We calculated the distance to the site's neighbours, substitution energy and change in volume per atom of 19 zinc-doped crystals that contain copper with MACE-MPA-0 as implemented in MACE, and the table that follows reports the values obtained.

```
crystal,crystal structure,defect,mean distance to neighbours (Å),substitution energy (eV),change in volume (%)
InCuO2,C2/m,"Zn-doped, +0.75% biaxial strain in the (11-20) plane, cell of 36 atoms",1.829,-0.64,-0.05
AlCuO2,P6_3/mmc,"Zn-doped, cell of 32 atoms",1.877,-0.13,0.61
AlCuSi2N4,I-4,"Zn-doped, cell of 32 atoms",2.030,2.03,0.95
Ga4InCu3O8,Pmm2,"Zn-doped, cell of 32 atoms",2.112,1.24,0.60
AlCuRu,half-Heusler,"Zn-doped, cell of 24 atoms",2.442,0.78,0.09
AlCuGeSe4,I-4,"Zn-doped, cell of 35 atoms",2.482,0.95,0.04
Ti4Cu2O,F-43m,"Zn-doped, cell of 28 atoms",2.521,-0.08,0.71
Ga2CuAgSe4,I-4,"Zn-doped, cell of 32 atoms",2.527,-0.56,-0.88
CaCu2SnSe4,I-4,"Zn-doped, cell of 32 atoms",2.533,-0.64,1.08
SrCu2As2,I4/mmm,"Zn-doped, cell of 25 atoms",2.540,-0.02,1.52
Co2Cu,P-3m1,"Zn-doped, cell of 27 atoms",2.549,-0.02,0.94
CdCu2SnTe2Se2,Fmm2,"Zn-doped, cell of 32 atoms",2.611,-0.51,1.15
AlCu,C2/m,"Zn-doped, cell of 30 atoms",2.633,0.60,0.81
Al2NiCu,P2/m,"Zn-doped, cell of 32 atoms",2.648,0.34,-0.21
InCuTe2,I-42d,"Zn-doped, cell of 32 atoms",2.701,-0.06,-1.39
MnCuAs,Pnma,"Zn-doped, cell of 24 atoms",2.807,0.35,1.21
AlCuTe2,R-3m,"Zn-doped, cell of 28 atoms",2.863,-0.40,0.87
CuAu3,Cu3Au type,"Zn-doped, cell of 32 atoms",2.884,-0.45,0.35
LuCu5,F-43m,"Zn-doped, cell of 24 atoms",2.953,-0.27,0.84
```

For the 7 crystals that contain aluminium, the mean substitution energy is 0.60 eV, and for all other crystals in the table it is -0.14 eV. Across this table, the substitution energy and the distance to the site's neighbours show no clear relation to each other. The defect energies are for neutral defects, with atoms exchanged against the pure elements.